# Maximum zone-centre phonon frequency without LO shift and formation energy in a set of crystals that contain antimony

This table covers maximum zone-centre phonon frequency without LO shift and formation energy for 14 crystals that contain antimony. The numbers come from calculations. They were run in the unnamed code with HSE06.

| crystal | max. phonon at Γ, no LO shift (cm⁻¹) | formation energy (eV/atom) |
|---|---|---|
| GaB2SbAs2 (P3m1) | 673.9 | 0.052 |
| AlIn3Sb3N (P3m1) | 519.9 | 0.120 |
| Ti3SbO2 (P-3m1) | 453.7 | -1.563 |
| Sb2SeO2 (I4/mmm) | 429.0 | -0.763 |
| GaIn3Sb2P2 (R3m) | 346.1 | -0.254 |
| V6SnSb (Pm-3) | 276.5 | -0.264 |
| InCo4Sn2Sb (I4/mmm) | 247.9 | 0.625 |
| CaCuSb (P6_3/mmc) | 225.7 | -0.812 |
| NiAuSnSb (P3m1) | 213.6 | -0.214 |
| NiCuPdSb (Pmmm) | 212.5 | -0.248 |
| Sr2NiCuSb2 (P-6m2) | 205.4 | -0.781 |
| MgSn2Sb2 (R-3m) | 175.1 | -0.106 |
| BiSb (R3m) | 139.8 | -0.011 |
| SnSb (rock salt) | 66.7 | 0.045 |

InCo4Sn2Sb has the highest formation energy in the table, at 0.625 eV/atom. Ti3SbO2 has the lowest, at -1.563 eV/atom. Compare the formation energy with the maximum zone-centre phonon frequency without LO shift. No clear pattern appears. The mean formation energy is 0.164 eV/atom for the 3 crystals that contain indium. It is -0.424 eV/atom for the remaining ones.